### Crystals of space group P-3m1, effective electron mass and minimum direct gap

Calculated values, PW91 in FLEUR: effective electron mass and minimum direct gap for 11 crystals of space group P-3m1, one row per crystal. The crystal structures had been relaxed with PBE before these calculations.

```
crystal    electron mass (mₑ)  minimum direct gap (eV)
Lu3C2I                  0.278                     0.41
Sc3C2I                  0.441                     0.65
AlInCu2O4               0.515                     1.21
ScGaCu2O4               0.464                     1.35
Ba2NF                   0.695                     1.66
ScInCu2O4               0.485                     0.97
GaInCu2O4               0.448                     0.85
AlGaCu2O4               0.525                     1.94
Y3C2I                   0.337                     0.35
YIn2N3                  0.117                     0.79
YGa2N3                  0.287                     1.38
```

I get the smallest minimum direct gap for Y3C2I (0.35 eV) and the largest minimum direct gap for AlGaCu2O4 (1.94 eV). Where the minimum direct gap is larger, the effective electron mass is usually larger too. The rule is not strict. YIn2N3 and Y3C2I do not fit the trend: minimum direct gap 0.79 eV against 0.35 eV, yet effective electron mass 0.117 mₑ against 0.337 mₑ, so the effective electron mass of YIn2N3 is smaller. The 3 crystals that contain carbon have a mean minimum direct gap of 0.47 eV, the others one of 1.27 eV.